Work function and density of states near the Fermi level across films with (001) faces

I ran r2SCAN calculations in GPAW for 10 films with (001) faces. The table gives their work function and density of states near the Fermi level. The geometries come from an earlier relaxation with PBE. That is not the method behind the values here.

```
crystal        crystal structure                     film  work function (eV)  DOS within 0.2 eV of the Fermi level (states/eV per atom)
HfN(001)               rock salt                   11.4 Å                2.15                                                      0.287
AlNi(001)                  P2_13                   11.6 Å                4.40                                                      0.313
V2B3(001)                   Cmcm                    7.5 Å                4.73                                                      0.367
NbC(001)               rock salt                    6.7 Å                3.49                                                      0.369
RhGe(001)                   Pnma                   13.0 Å                4.57                                                      0.453
MoGe2(001)                     –  12 Å, Ge at the surface                4.54                                                      0.495
Ta2NbGe6(001)               C222                   20.4 Å                4.45                                                      0.534
TiVSi4(001)                 P2/c                    8.1 Å                4.17                                                      0.583
AlCu2Ru2(001)                  –   7 Å, Cu at the surface                4.72                                                      1.048
W2Mo3(001)                     –    8 Å, W at the surface                4.15                                                      1.286
```

For work function, V2B3(001) is at the top with 4.73 eV. HfN(001) is at the bottom with 2.15 eV. In this set, the density of states near the Fermi level doesn't follow the work function in any clear direction. With 4.17 eV and 4.15 eV, TiVSi4(001) and W2Mo3(001) are close in work function. In density of states near the Fermi level they are not, at 0.583 states/eV per atom against 1.286 states/eV per atom.